**Results for crystals that contain indium: band gaps**

The table below covers 8 crystals that contain indium. Its columns give the band gaps. None of these values was measured. They come from G0W0@PBE calculations in VASP 6.6.1. Before these calculations, the structures had been relaxed with LDA. Mean atomic mass comes straight from the chemical formula, not from the calculations.

| crystal | structure | band gap (eV) | mean atomic mass (u) |
|---|---|---|---|
| GaIn5P6 | Pm | 1.4 | 69 |
| GaIn3N4 | Cm | 0.6 | 59 |
| Al2GaInN4 | P3m1 | 2.5 | 37 |
| InAlN2 | Pmc2_1 | 2.5 | 42 |
| In4AsP3 | Pmm2 | 1.0 | 78 |
| InAlN2 | P-6m2 | 1.8 | 42 |
| Al2GaInN4 | I-4 | 3.5 | 37 |
| AlInO3 | R32 | 4.5 | 38 |

Crystals with a larger band gap tend to have a lower mean atomic mass. The tendency does not always hold. For AlInO3 the band gap is 4.5 eV, for Al2GaInN4 (P3m1) it is 2.5 eV. The mean atomic mass of AlInO3 is 38 u, which is higher than the 37 u of Al2GaInN4 (P3m1). The band gap spans a range from 0.6 eV for GaIn3N4 to 4.5 eV for AlInO3. The mean band gap is 3.0 eV for the 5 crystals that contain aluminium. It is 1.0 eV for all the others.